**Results for molybdenum-doped crystals: density of states near the Fermi level and substitution energy**

Using VASP with PBEsol, I calculated the density of states near the Fermi level and substitution energy of 16 molybdenum-doped crystals, as listed below.

```
crystal	crystal structure	defect	DOS within 0.4 eV of the Fermi level (states/eV per atom)	substitution energy (eV)
Ti4NbRu5	P4/m	Mo-doped, cell of 30 atoms	0.573	2.32
WSi2	I4/mmm	Mo-doped, −0.5% biaxial strain in the (001) plane, cell of 27 atoms	0.130	-0.49
OsB2	Pmmn	Mo-doped, cell of 24 atoms	0.197	-0.93
Hf2TiVSi4	Pm	Mo-doped, cell of 32 atoms	0.495	0.20
NbSi2	P6_422	Mo-doped, cell of 27 atoms	0.327	0.34
Fe2Co3Ni3	P-4m2	Mo-doped, cell of 32 atoms	0.932	0.23
Mn2AlB2	Cmmm	Mo-doped, cell of 25 atoms	0.581	0.60
TiN	rock salt	Mo-doped, cell of 32 atoms	0.409	3.00
PtRu	P4/mmm	Mo-doped, −1.6% biaxial strain in the (001) plane, cell of 32 atoms	1.273	-0.93
HfTa2C3	I4/mmm	Mo-doped, cell of 30 atoms	0.306	2.10
FeCo	CsCl type	Mo-doped, cell of 32 atoms	0.985	1.10
ZrHfTi2N4	I-4m2	Mo-doped, cell of 32 atoms	0.404	2.90
NbNi3	Pmmn	Mo-doped, cell of 32 atoms	0.682	0.83
TiW2CN2	P-6m2	Mo-doped, cell of 24 atoms	0.250	-0.07
TiSi2	Fddd	Mo-doped, cell of 36 atoms	0.323	0.17
TaNbCo6	Fm-3m	Mo-doped, cell of 32 atoms	1.035	0.75
```

Plotting the density of states near the Fermi level against the substitution energy for these crystals gave no clear pattern. Taking only the 3 crystals that contain nitrogen, I got a mean substitution energy of 1.94 eV. The others gave a mean of 0.48 eV.

The defects were neutral, and their energies were for atoms exchanged with the pure elements.